Below are 14 films that contain niobium with their surface energy and mean nearest-neighbour distance, each calculated with PBE using GPAW.

| crystal | crystal structure | film | surface energy (J/m²) | mean nearest-neighbour distance (Å) |
|---|---|---|---|---|
| NbReSi4(100) | C2/m | 15.9 Å | 1.9 | 2.549 |
| NbWMo(001) | Cmcm | 6.8 Å | 2.9 | 2.713 |
| NbNO(110) | I4_1md | 8.4 Å | 1.2 | 1.876 |
| TiNbGe4(110) | F222 | 6.6 Å | 1.3 | 2.560 |
| NbAl2Ni(100) | I-4m2 | 3.8 Å | 1.7 | 2.538 |
| NbV2Si6(001) | C222 | 6.5 Å | 2.2 | 2.521 |
| NbVC2(10-10) | R-3m | 4.4 Å | 3.3 | 2.008 |
| Nb2BP(11-20) | P6_3/mmc | 6.7 Å | 2.8 | 2.280 |
| LiNbS3(11-20) | R3c | 6.3 Å | 0.2 | 2.328 |
| Nb3Te4(0001) | P6_3/m | 9.1 Å | 0.8 | 2.741 |
| TaNbP4(010) | Cm | 6.6 Å | 1.8 | 2.395 |
| TiNbSi2Ge2(100) | C2 | 8.6 Å | 1.6 | 2.556 |
| NbSiAs(100) | P4/nmm | 7.0 Å | 1.8 | 2.579 |
| NbN(11-20) | WC type | 10.4 Å | 2.9 | 2.167 |

- The surface energy is highest for NbVC2(10-10), with 3.3 J/m², and lowest for LiNbS3(11-20), with 0.2 J/m².
- In this table there is no clear relation between the mean nearest-neighbour distance and the surface energy.
- With almost equal mean nearest-neighbour distance (2.713 Å for NbWMo(001), 2.741 Å for Nb3Te4(0001)), these two still differ clearly in surface energy: 2.9 J/m² against 0.8 J/m².